# Calculated elastic constant C33, minimum optical phonon frequency and Young's modulus for crystals of space group P3m1

For 16 crystals of space group P3m1, the elastic constant C33, minimum optical phonon frequency and Young's modulus were calculated with SevenNet-l3i5 using SevenNet 0.13.0. The values are given below.

```
crystal     C33 (GPa)  min. optical phonon at Γ (cm⁻¹)  Young's modulus (GPa)
Ta2NbCN2       716.70                               94                    411
HfNbCrN3       227.53                               84                    143
Ga2CO          171.17                              110                    142
CdSnN2         200.59                               67                     95
Al3As2P        133.43                               69                     89
Mg4SiSnO8      281.74                               91                     85
In2TlP3         96.03                               47                     79
BeCu3O4        320.50                               29                     71
Tl2CO           96.36                               45                     67
NiAuSn2        120.95                               30                     60
AlGa2Sb2As      81.43                               43                     52
Zn4TeSeS2      104.35                               31                     50
ScCuTe2         78.98                               60                     47
Ge3Pb           80.71                               40                     38
AgAuSn2         86.98                               23                     35
AlGaBi2         56.19                               31                     31
```

In terms of elastic constant C33, Ta2NbCN2 comes out on top with 716.70 GPa, and AlGaBi2 at the bottom with 56.19 GPa. Where a crystal has a higher elastic constant C33 than another, its Young's modulus is in most cases higher as well. Exceptions exist, such as BeCu3O4 compared with Ga2CO. The elastic constant C33 of BeCu3O4 (320.50 GPa) is higher than that of Ga2CO (171.17 GPa), but its Young's modulus (71 GPa) is lower than 142 GPa. A mean elastic constant C33 of 381.61 GPa is obtained for the 3 crystals that contain nitrogen, compared with 131.45 GPa for the others.